### Films with (001) faces: calculated maximum atomic spin moment and density of states near the Fermi level

For 8 films with (001) faces, the maximum atomic spin moment and density of states near the Fermi level listed in the table are results of calculations carried out with FLEUR MaX-R8.1 at the WC level. All crystals were first relaxed at the PBEsol level, and these structures were then used throughout.

```
crystal       crystal structure                     film  max. spin moment of an atom (μB)  DOS within 0.2 eV of the Fermi level (states/eV per atom)
TiAu2(001)               I4/mmm                   12.7 Å                               0.4                                                      1.030
MnCu2Sn(001)               Cmcm                    8.6 Å                               3.7                                                      0.501
Fe(001)                     fcc                    7.3 Å                               2.4                                                      1.369
Co(001)                     fcc                   19.0 Å                               1.9                                                      1.152
Ni(001)                     fcc                    5.2 Å                               0.8                                                      1.613
MgFe2O3(001)                  –  13 Å, Fe at the surface                               3.5                                                      0.531
MnO(001)              rock salt                   17.4 Å                               4.2                                                      0.483
GdP(001)              rock salt                   14.1 Å                               7.0                                                      0.097
```

Taken together, the entries show the maximum atomic spin moment falling as the density of states near the Fermi level grows in most cases, so that a higher density of states near the Fermi level mostly goes with a smaller maximum atomic spin moment. A counterexample is provided by Fe(001), whose density of states near the Fermi level is higher than that of TiAu2(001) (1.369 states/eV per atom against 1.030 states/eV per atom) while its maximum atomic spin moment is larger (2.4 μB against 0.4 μB). TiAu2(001) has the smallest maximum atomic spin moment in the table, 0.4 μB, whereas that of GdP(001), 7.0 μB, is the largest.